### Transverse speed of sound, basal-plane thermal expansion coefficient at 300 K and elastic constant C33 of crystals that contain copper

The 8 crystals that contain copper in the table are listed with their transverse speed of sound, basal-plane thermal expansion coefficient at 300 K and elastic constant C33. These were obtained from calculations with PET-OMAD-S in UPET.

| crystal | structure | transverse speed of sound (km/s) | basal-plane thermal expansion coefficient at 300 K (×10⁻⁶/K) | C33 (GPa) |
|---|---|---|---|---|
| KCuTe | P6_3/mmc | 2.072 | 11.52 | 33.63 |
| K3Cu3P2 | R-3m | 1.889 | 54.89 | 53.91 |
| CuBr | wurtzite | 1.339 | 29.79 | 81.50 |
| CuPtSb2 | P-3m1 | 1.790 | 18.31 | 172.14 |
| AlCuAg | P3m1 | 2.610 | 11.73 | 208.26 |
| CuIr | WC type | 2.429 | 7.97 | 382.68 |
| GaCuO2 | P6_3/mmc | 2.970 | 11.20 | 487.04 |
| AlCuO2 | P6_3/mmc | 3.865 | 10.63 | 570.54 |

Crystals with a higher elastic constant C33 mostly have a higher transverse speed of sound as well. CuBr and KCuTe run against this tendency. CuBr has the higher elastic constant C33, 81.50 GPa against 33.63 GPa, but its transverse speed of sound, 1.339 km/s, is lower than the 2.072 km/s of KCuTe. In the table, AlCuO2 has the highest elastic constant C33, at 570.54 GPa, and KCuTe has the lowest elastic constant C33, at 33.63 GPa.